Using GPAW at the HSE06@PBE level, we computed the ionisation energy and band gap of 18 films that contain barium. The table collects these results. Before the calculations, all structures were relaxed with a different method, PBE.

| crystal | crystal structure | film | ionisation energy (eV) | band gap (eV) |
|---|---|---|---|---|
| BaCdSbF(100) | P4/nmm | 9.3 Å | 3.521 | 1.31 |
| BaSiN2(001) | Cmce | 3.8 Å | 3.571 | 2.31 |
| BaO(110) | rock salt | 9.9 Å | 3.771 | 2.65 |
| BaSrO2(110) | P4/mmm | 8.2 Å | 4.246 | 3.18 |
| BaPbSeS(11-20) | R3m | 6.8 Å | 4.508 | 1.82 |
| BaSe(110) | rock salt | 9.4 Å | 4.574 | 2.83 |
| Ba2HfO4(001) | I4/mmm | 20.3 Å | 4.827 | 4.00 |
| BaS(001) | rock salt | 16.1 Å | 4.911 | 3.02 |
| BaSeS(010) | Cc | 9.9 Å | 4.993 | 2.24 |
| BaHgO2(11-20) | R-3m | 6.3 Å | 5.152 | 3.44 |
| Ba2LaTaO6(010) | C2/m | 6.1 Å | 5.703 | 3.65 |
| BaAg2SnSe4(010) | I222 | 11.6 Å | 5.968 | 1.90 |
| BaAg2SnS4(001) | I222 | 8.3 Å | 6.045 | 2.30 |
| BaWO4(001) | I4_1/a | 6.5 Å | 8.062 | 6.38 |
| BaCl2(010) | Pnma | 7.1 Å | 8.399 | 6.55 |
| BaClF(100) | P4/nmm | 4.4 Å | 8.441 | 6.89 |
| BaCaF4(11-20) | R-3m | 4.2 Å | 8.637 | 7.71 |
| BaSrF4(100) | Pmn2_1 | 8.0 Å | 8.777 | 7.87 |

In most cases, the crystal with the higher ionisation energy also has the larger band gap. Compare BaAg2SnSe4(010) with BaSrO2(110). Although BaAg2SnSe4(010) has the higher ionisation energy of the two (5.968 eV against 4.246 eV), its band gap of 1.90 eV is smaller than the 3.18 eV of BaSrO2(110). The ionisation energy ranges from 3.521 eV for BaCdSbF(100) to 8.777 eV for BaSrF4(100). Averaged over the 4 crystals that contain fluorine, the ionisation energy is 7.344 eV. For the remaining crystals the average is 5.338 eV.